Computed density of states near the Fermi level, change in volume per atom and distance to the site's neighbours across point defects in crystals that contain sulfur

Below are 11 point defects in crystals that contain sulfur with their density of states near the Fermi level, change in volume per atom and distance to the site's neighbours. All values were calculated with GFN1-xTB using tblite 0.8.0.

<table>
<tr><th>crystal</th><th>crystal structure</th><th>defect</th><th>DOS within 0.4 eV of the Fermi level (states/eV per atom)</th><th>change in volume (%)</th><th>mean distance to neighbours (Å)</th></tr>
<tr><td>Ti2SeS</td><td>Imm2</td><td>25% Te</td><td>3.28</td><td>5.689</td><td>2.8991</td></tr>
<tr><td>TiS</td><td>WC type</td><td>Cl-doped, cell of 54 atoms</td><td>3.00</td><td>3.020</td><td>2.8235</td></tr>
<tr><td>Nb3S4</td><td>P6_3/m</td><td>Te-doped, cell of 28 atoms</td><td>1.06</td><td>3.297</td><td>2.7978</td></tr>
<tr><td>TiNbS4</td><td>Cmmm</td><td>Cl-doped, cell of 24 atoms</td><td>0.86</td><td>1.155</td><td>2.7007</td></tr>
<tr><td>Mo6SnS8</td><td>R-3</td><td>Cl-doped, cell of 30 atoms</td><td>0.51</td><td>0.995</td><td>2.6631</td></tr>
<tr><td>VWMo2S8</td><td>Pmm2</td><td>6.25% As</td><td>0.61</td><td>-2.838</td><td>2.5918</td></tr>
<tr><td>TaMo3Se3S5</td><td>Pm</td><td>10% Cl</td><td>0.19</td><td>0.514</td><td>2.5887</td></tr>
<tr><td>NbWMo2S8</td><td>Pmm2</td><td>Se-doped, cell of 24 atoms</td><td>0.29</td><td>0.478</td><td>2.5375</td></tr>
<tr><td>TaW3SeS7</td><td>P3m1</td><td>4.76% P</td><td>0.30</td><td>-1.214</td><td>2.5135</td></tr>
<tr><td>NbW3S8</td><td>Imm2</td><td>6.25% Cl</td><td>0.20</td><td>0.523</td><td>2.4977</td></tr>
<tr><td>TiMoSe2S2</td><td>P-6m2</td><td>Sc-doped, cell of 24 atoms</td><td>0.54</td><td>-0.141</td><td>2.4613</td></tr>
</table>

On the whole, the change in volume per atom rises with the distance to the site's neighbours. Compare VWMo2S8 with 6.25% As with NbW3S8 with 6.25% Cl: the distance to the site's neighbours is 2.5918 Å against 2.4977 Å, so larger for VWMo2S8 with 6.25% As, while the change in volume per atom of VWMo2S8 with 6.25% As is smaller, -2.838 % against 0.523 %.